The 8 sheets that contain tellurium in the following table are characterised by their electron affinity, band gap and ionisation energy, each value being the result of a calculation with LDA in CP2K 2026.2.

| crystal | form | electron affinity (eV) | band gap (eV) | ionisation energy (eV) |
|---|---|---|---|---|
| BiSbTeSe2 | turned 180°, Se over Se | 4.8 | 0.623 | 5.47 |
| Bi3SbTe3Se3 | single layer | 5.0 | 0.462 | 5.44 |
| Bi4Te3S3 | 2 layers | 5.2 | 0.308 | 5.27 |
| BiSb3Te4Se2 | single layer | 4.6 | 0.667 | 5.24 |
| Bi2Te3 | 3 layers | 4.7 | 0.407 | 5.15 |
| InTe | turned 180°, Te over a hollow | 4.2 | 0.898 | 5.10 |
| GaTe | 3 layers | 4.3 | 0.486 | 4.83 |
| MnBi2Te4 | 2 layers | 4.2 | 0.441 | 4.68 |

The ionisation energy broadly follows the electron affinity, so that crystals whose electron affinity is larger tend to have an ionisation energy that is higher too. A departure from this tendency is seen for Bi4Te3S3 and BiSbTeSe2. Of the two, Bi4Te3S3 has the larger electron affinity, 5.2 eV compared with 4.8 eV, whereas its ionisation energy, 5.27 eV, is lower than the 5.47 eV of BiSbTeSe2.